I've put the electronic permittivity, volume per atom, density and static permittivity of 12 crystals that contain nitrogen into the table below. The figures come from r2SCAN+D3(BJ) calculations run in the unnamed code.

| crystal | structure | electronic relative permittivity | volume per atom (Å³) | density (g/cm³) | static relative permittivity |
|---|---|---|---|---|---|
| BN | zinc blende | 4.4 | 5.8 | 3.529 | 6.89 |
| CN | Pnnm | 5.0 | 6.1 | 3.534 | 6.49 |
| GaAlN2 | P3m1 | 4.7 | 10.8 | 4.795 | 8.84 |
| Al3Ga2InN6 | P31m | 5.0 | 11.4 | 5.085 | 9.24 |
| ScAlGa4N6 | Cm | 5.4 | 11.6 | 5.196 | 10.20 |
| Ge3N4 | P6_3/m | 4.7 | 12.2 | 5.308 | 9.31 |
| ScGa2N3 | Cm | 5.8 | 12.2 | 5.119 | 11.27 |
| SiN | Pnnm | 4.8 | 12.4 | 2.829 | 7.75 |
| Ga2InN3 | Cmc2_1 | 6.1 | 12.5 | 6.559 | 10.93 |
| Sc3Ga2InN6 | R3 | 6.2 | 13.3 | 4.912 | 12.41 |
| Sc3GaIn2N6 | R3 | 6.3 | 14.0 | 5.125 | 12.51 |
| CuBC4N4 | P-43m | 3.1 | 15.5 | 1.913 | 3.32 |

The electronic permittivity ranges from 3.1 for CuBC4N4 up to 6.3 for Sc3GaIn2N6. The table suggests that the static permittivity tends to be higher in crystals whose electronic permittivity is higher, at least as a rule.

CN goes against this: its electronic permittivity is higher than that of GaAlN2 (5.0 against 4.7), yet its static permittivity is lower (6.49 against 8.84). The 7 crystals that contain gallium have a mean electronic permittivity of 5.6, compared with 4.4 for the rest.